The following table contains the calculated mean nearest-neighbour distance, density and band gap for 12 crystals that contain sulfur. All values were obtained with optB86b-vdW in VASP.

```
crystal           mean nearest-neighbour distance (Å)  density (g/cm³)  band gap (eV)
SrNbSbS6 (P312)                                 2.523            3.600          0.000
Zr3TiS8 (R-3m)                                  2.497            3.635          0.000
ScPb2PS6 (Fm-3m)                                2.482            5.410          0.000
Ta2S5 (Cmmm)                                    2.384            5.100          0.000
PtSeS (P3m1)                                    2.465            8.270          0.263
TlS (I4/mcm)                                    2.782            7.554          0.274
PtSnSe2S2 (Pm)                                  2.491            6.728          0.448
MoSeS (P-3m1)                                   2.455            5.966          0.679
HfPtS4 (P2/m)                                   2.451            6.828          0.681
WMoS4 (P-3m1)                                   2.411            6.299          0.895
WS2 (P6_3/mmc)                                  2.415            7.631          1.000
HgS (P3_221)                                    2.421            8.042          1.162
```

When the crystals were compared pairwise, the one with the larger band gap usually also had the higher density. Compared with PtSeS, WMoS4 had a larger band gap (0.895 eV against 0.263 eV) but a lower density (6.299 g/cm³ against 8.270 g/cm³), contrary to the trend.

These results do not indicate whether every crystal can be made. Some of the structures exist only as theoretical proposals.